# Calculated maximum shift of a host atom, density of states near the Fermi level and outward shift of the neighbours of point defects in crystals that contain palladium

Below, the maximum shift of a host atom, density of states near the Fermi level and outward shift of the neighbours are listed for 10 point defects in crystals that contain palladium. These values were obtained from calculations with PBE in VASP.

```
crystal   crystal structure                                                                        defect  max. shift of a host atom (Å)  DOS within 0.4 eV of the Fermi level (states/eV per atom)  mean outward shift of neighbours (Å)
Ni3Pd            Cu3Au type                                           Pd-on-Ni antisite, cell of 32 atoms                           0.06                                                      1.512                                   0.0
ZnPd2                  Pnma                             Zn-on-Pd antisite (site 1 of 2), cell of 24 atoms                           0.15                                                      0.354                                   0.0
CoPd3            Cu3Au type                                           Pd-on-Co antisite, cell of 32 atoms                           0.04                                                      1.411                                   0.0
Pd5PtSi3               Amm2                                    Pd vacancy (site 2 of 3), cell of 35 atoms                           0.30                                                      0.226                                   0.0
AlPd              CsCl type                                                  Pd vacancy, cell of 31 atoms                           0.07                                                      0.351                                  −0.1
HgPd                 P4/mmm                                           Pd-on-Hg antisite, cell of 32 atoms                           0.12                                                      0.308                                   0.0
FePd                 P4/mmm  Pd-on-Fe antisite, +1.2% biaxial strain in the (001) plane, cell of 32 atoms                           0.04                                                      0.847                                   0.0
PdPtSi2              Pmc2_1             Pd-on-Si antisite (next to 4 Pd, 2 Pt and 2 Si), cell of 32 atoms                           0.29                                                      0.244                                   0.1
MnPd              CsCl type                                           Mn-on-Pd antisite, cell of 32 atoms                           0.05                                                      0.662                                   0.0
Ni2Pd             CdI2 type                                           Ni-on-Pd antisite, cell of 27 atoms                           0.03                                                      1.511                                   0.0
```

The maximum shift of a host atom and the density of states near the Fermi level broadly run in opposite directions: the crystals with a larger maximum shift of a host atom mostly have a lower density of states near the Fermi level. This does not hold for the Pd-on-Ni antisite in Ni3Pd and the Pd-on-Fe antisite in FePd. The maximum shift of a host atom of the Pd-on-Ni antisite in Ni3Pd is larger (0.06 Å against 0.04 Å), but its density of states near the Fermi level is higher, at 1.512 states/eV per atom against 0.847 states/eV per atom. Of all crystals listed, the Pd-on-Ni antisite in Ni3Pd has the highest density of states near the Fermi level, at 1.512 states/eV per atom, and the Pd vacancy in Pd5PtSi3 the lowest, at 0.226 states/eV per atom.